Table of outward shift of the neighbours, defect formation energy and maximum shift of a host atom for point defects in crystals that contain oxygen

Listed below are 8 point defects in crystals that contain oxygen. Their outward shift of the neighbours, defect formation energy and maximum shift of a host atom were calculated in UPET with PET-MAD-S 1.6.

```
crystal,crystal structure,defect,mean outward shift of neighbours (Å),defect formation energy (eV),max. shift of a host atom (Å)
SiGeSn2O8,C2,"Ge-on-Sn antisite, cell of 24 atoms",-0.20,-0.853,0.22
Ag3O4,P2_1/c,"O vacancy (site 1 of 2), cell of 27 atoms",-0.18,0.765,0.29
IrO2,P4_2/mnm,"O vacancy, cell of 23 atoms",-0.17,2.632,0.23
AlGaIn2O6,Cm,"Al-on-In antisite (6-fold site), cell of 30 atoms",-0.15,-3.311,0.25
NaPd3O4,Pm-3n,"Pd-on-Na antisite, cell of 32 atoms",-0.13,4.392,0.13
Zr10Al6O,P-31m,"Zr vacancy (site 3 of 3), cell of 33 atoms",-0.09,2.289,0.13
BaMoO3,cubic perovskite,"Ba vacancy, cell of 34 atoms",0.02,3.984,0.06
Mg2ZnCdO4,P4/mmm,"Mg vacancy, cell of 31 atoms",0.17,6.449,0.18
```

Defect formation energy and outward shift of the neighbours tend to rise together in this table. Against the trend, the O vacancy in Ag3O4 has a higher defect formation energy than the Al-on-In antisite in AlGaIn2O6, 0.765 eV against −3.311 eV, while its outward shift of the neighbours of −0.18 Å is smaller than the −0.15 Å of the Al-on-In antisite in AlGaIn2O6. Defect formation energy is highest for the Mg vacancy in Mg2ZnCdO4 (6.449 eV) and lowest for the Al-on-In antisite in AlGaIn2O6 (−3.311 eV).

The defects are neutral, and their energies refer to atoms exchanged with the pure elements.